Here are maximum shift of a host atom, outward shift of the neighbours and maximum atomic spin moment for 7 nickel vacancies. Every value was calculated with PBE, using Quantum ESPRESSO 7.5.

\begin{tabular}{lrrrrr}
\hline
crystal & crystal structure & defect & max. shift of a host atom (Å) & mean outward shift of neighbours (Å) & max. spin moment of an atom (μB) \\
\hline
RbNiCl3 & P6\_3/mmc & Ni vacancy, cell of 29 atoms & 0.323 & 0.2 & 1.381 \\
MnNi6O8 & R-3m & Ni vacancy (site 2 of 2), cell of 29 atoms & 0.158 & 0.1 & 2.490 \\
MnNi3 & Cu3Au type & Ni vacancy, cell of 31 atoms & 0.071 & 0.0 & 3.292 \\
Ni3SO6 & R3 & Ni vacancy (site 2 of 3), cell of 39 atoms & 0.180 & 0.1 & 1.399 \\
Ni & R-3m & Ni vacancy, +1.6\% biaxial strain in the (111) plane, cell of 26 atoms & 0.028 & 0.0 & 0.750 \\
ZrNi5 & F-43m & Ni vacancy (16-fold site), cell of 23 atoms & 0.030 & 0.0 & 0.099 \\
CoNiCu & P3m1 & Ni vacancy, cell of 26 atoms & 0.044 & 0.0 & 1.805 \\
\hline
\end{tabular}

Of all entries, the Ni vacancy in RbNiCl3 shows the largest maximum shift of a host atom, 0.323 Å, and the Ni vacancy in Ni the smallest, 0.028 Å. Mostly, the crystals with a larger maximum shift of a host atom also show a larger outward shift of the neighbours.